**Crystals with the spinel structure compared by band gap and lattice parameter a**

Below are 7 crystals with the spinel structure with their band gap and lattice parameter a, all computed at the optB88-vdW level using CP2K.

```
crystal  band gap (eV)    a (Å)
Mg2GeO4          3.086   8.3606
Al2CdS4          2.450  10.3770
Lu2CdS4          1.105  11.1206
Ga2CdS4          1.002  10.5513
Sc2CdS4          0.966  10.8052
La2CdS4          0.962  11.8030
In2CdS4          0.857  11.0488
```

On the whole, entries whose band gap is larger show a smaller lattice parameter a. Compare Lu2CdS4 and Sc2CdS4: Lu2CdS4 has the larger band gap, 1.105 eV against 0.966 eV, yet its lattice parameter a of 11.1206 Å is larger than the 10.8052 Å found for Sc2CdS4.